**Ionisation energy, band gap and electron affinity across films that contain rubidium**

Below are ionisation energy, band gap and electron affinity of 6 films that contain rubidium. All values come from SCAN calculations in VASP. Before the calculations, each structure was relaxed with PBEsol.

```
crystal         crystal structure    film  ionisation energy (eV)  band gap (eV)  electron affinity (eV)
RbBr(001)               rock salt  17.0 Å                    6.14            4.9                   1.201
RbGeCl3(100)               P2_1/m  21.9 Å                    6.07            4.1                   2.014
RbLiSe(100)                P4/nmm  11.4 Å                    4.14            2.6                   1.533
RbNaLi2O2(100)             Pmn2_1   3.4 Å                    2.95            1.9                   1.065
Rb2S(010)                    Pnma   7.6 Å                    2.87            1.8                   1.085
Rb2PdCl6(111)               Fm-3m  22.7 Å                    7.02            1.6                   5.468
```

The ionisation energy and the electron affinity largely follow each other: a higher ionisation energy usually comes with a larger electron affinity. One exception is RbBr(001) compared with RbGeCl3(100): its ionisation energy is higher (6.14 eV against 6.07 eV), but its electron affinity is smaller (1.201 eV against 2.014 eV).